Calculated elastic constant C11 and shear modulus of crystals that contain tantalum

The following 12 crystals that contain tantalum are shown with elastic constant C11 and shear modulus. The calculations used r2SCAN and were run in the unnamed plane-wave code. The mean atomic mass comes from the chemical formula, not from the calculations.

\begin{tabular}{lrrr}
\hline
crystal & C11 (GPa) & mean atomic mass (u) & shear modulus (GPa) \\
\hline
TaPt4 (I4/m) & 388.3 & 192.25 & 96.26 \\
TaNb2W (Heusler) & 316.7 & 137.65 & 55.52 \\
TiTaMo (P3m1) & 267.4 & 108.26 & 65.38 \\
TaNb6 (I4/mmm) & 256.6 & 105.48 & 30.97 \\
TaNbSi (P3m1) & 213.6 & 100.65 & 40.53 \\
TaNbC (P3m1) & 460.8 & 95.29 & 133.62 \\
Ta4NbN5 (P-6m2) & 669.1 & 88.67 & 254.38 \\
Ta3NbC4 (I4/mmm) & 748.7 & 85.47 & 231.69 \\
TaSN (P4/nmm) & 328.8 & 75.67 & 78.97 \\
TaNbC2 (P-6m2) & 501.9 & 74.47 & 117.11 \\
Zr2TaC2N (P3m1) & 496.2 & 66.90 & 178.91 \\
Li2TaNbO6 (R-3) & 282.6 & 38.37 & 106.51 \\
\hline
\end{tabular}

Ta3NbC4 has the highest elastic constant C11 in the table, 748.7 GPa. TaNbSi has the lowest elastic constant C11, 213.6 GPa. Where the elastic constant C11 is higher, the shear modulus is mostly higher as well.

Not every pair fits. For TaSN the elastic constant C11 is 328.8 GPa, for Li2TaNbO6 it is 282.6 GPa, so TaSN has the higher elastic constant C11. Its shear modulus, 78.97 GPa, is still lower than that of Li2TaNbO6, 106.51 GPa. The table can be split by whether the crystals contain carbon. The 4 that do have a mean elastic constant C11 of 551.9 GPa. The others have a mean of 340.4 GPa.